Shear modulus, elastic constant C44, bulk modulus and elastic constant C11 for a set of crystals that contain selenium

We calculated the shear modulus, elastic constant C44, bulk modulus and elastic constant C11 for 6 crystals that contain selenium using PBE+D3 in GPAW, and the results are gathered in the table.

| crystal | shear modulus (GPa) | C44 (GPa) | bulk modulus (GPa) | C11 (GPa) |
|---|---|---|---|---|
| HgSe (zinc blende) | 11.4 | 18.30 | 48 | 55.7 |
| CdSe (zinc blende) | 14.1 | 21.06 | 51 | 61.0 |
| CdSe (wurtzite) | 13.4 | 11.57 | 50 | 69.1 |
| ZnSe (zinc blende) | 28.4 | 39.70 | 65 | 88.0 |
| Al4Se3S (P3m1) | 17.7 | 8.01 | 31 | 93.4 |
| GeSeS (P3m1) | 19.4 | 8.48 | 35 | 118.9 |

The elastic constant C11 spans a range from 55.7 GPa for HgSe up to 118.9 GPa for GeSeS, which mark the lowest and highest values in the set. By and large, the elastic constant C11 and the shear modulus rise together here: where the elastic constant C11 is higher, the shear modulus is usually higher too. A case that breaks the pattern is CdSe (wurtzite). Its elastic constant C11 of 69.1 GPa is higher than the 61.0 GPa of CdSe (zinc blende), and yet its shear modulus, at 13.4 GPa, is lower than the 14.1 GPa of CdSe (zinc blende).